Crystals that contain antimony, mean nearest-neighbour distance and density

I calculated the mean nearest-neighbour distance and density of 11 crystals that contain antimony with PBE+D3 in CP2K 2026.2, and the table below lists the results. The mean atomic mass is not a result of the calculations. It follows from the formula.

| crystal | structure | mean atomic mass (u) | mean nearest-neighbour distance (Å) | density (g/cm³) |
|---|---|---|---|---|
| Al3GaSbAs2P | Pm | 56.66 | 2.4596 | 3.9 |
| AlGaSbP | R3m | 62.36 | 2.4572 | 4.1 |
| Ga2InSbN2 | P3m1 | 67.34 | 2.1427 | 6.4 |
| Al3GaSb2As2 | R3m | 68.00 | 2.5292 | 4.3 |
| AlInSbP | P3m1 | 73.63 | 2.5721 | 4.4 |
| Al3Ga3Sb4As2 | Pc | 77.25 | 2.5767 | 4.6 |
| Al3GaSb4 | I-42m | 79.71 | 2.6860 | 4.4 |
| Ga2SbAs | P-4m2 | 84.03 | 2.5517 | 5.3 |
| Al2In4Sb3As3 | P3m1 | 91.94 | 2.6509 | 5.0 |
| In2SbP | P3m1 | 95.59 | 2.6528 | 5.1 |
| Sb2Se3 | R-3m | 96.09 | 2.8636 | 5.8 |

As a rough rule, a larger mean nearest-neighbour distance comes with a higher mean atomic mass in these crystals. I note Al3GaSbAs2P as an exception. Against Ga2InSbN2, it has the larger mean nearest-neighbour distance (2.4596 Å against 2.1427 Å), while its mean atomic mass is lower (56.66 u against 67.34 u).